Worked example: mean nearest-neighbour distance and surface energy of films with (001) faces that contain cobalt

Using LAMMPS at the EAM level, we computed the mean nearest-neighbour distance and surface energy of 11 films with (001) faces that contain cobalt. The table collects these results.

| crystal | crystal structure | film | mean nearest-neighbour distance (Å) | surface energy (J/m²) |
|---|---|---|---|---|
| Co(001) | Fd-3m | 6.0 Å | 2.3803 | 2.79 |
| Fe2CoNi(001) | Cmcm | 4.0 Å | 2.4271 | 1.66 |
| FeCo(001) | Imma | 7.9 Å | 2.4300 | 1.77 |
| Fe2CoPd(001) | Cmcm | 4.0 Å | 2.4481 | 1.65 |
| Fe2Co(001) | Fmmm | 12.1 Å | 2.4596 | 1.53 |
| Co2Cu(001) | P2/m | 6.2 Å | 2.4838 | 1.69 |
| FeCoNi(001) | P2/m | 12.3 Å | 2.4901 | 1.58 |
| FeCo2(001) | I4/mmm | 15.9 Å | 2.4918 | 2.00 |
| Co3Ni2Pt(001) | I4_1/amd | 21.0 Å | 2.5049 | 2.04 |
| FeCo2Pd2(001) | C2/m | 10.4 Å | 2.5108 | 1.92 |
| CoCu2(001) | I4/mmm | 22.0 Å | 2.5275 | 1.47 |

Of the crystals in the table, Co(001) has the highest surface energy, 2.79 J/m², and CoCu2(001) has the lowest, 1.47 J/m². In this table the surface energy and the mean nearest-neighbour distance show no clear relation to each other.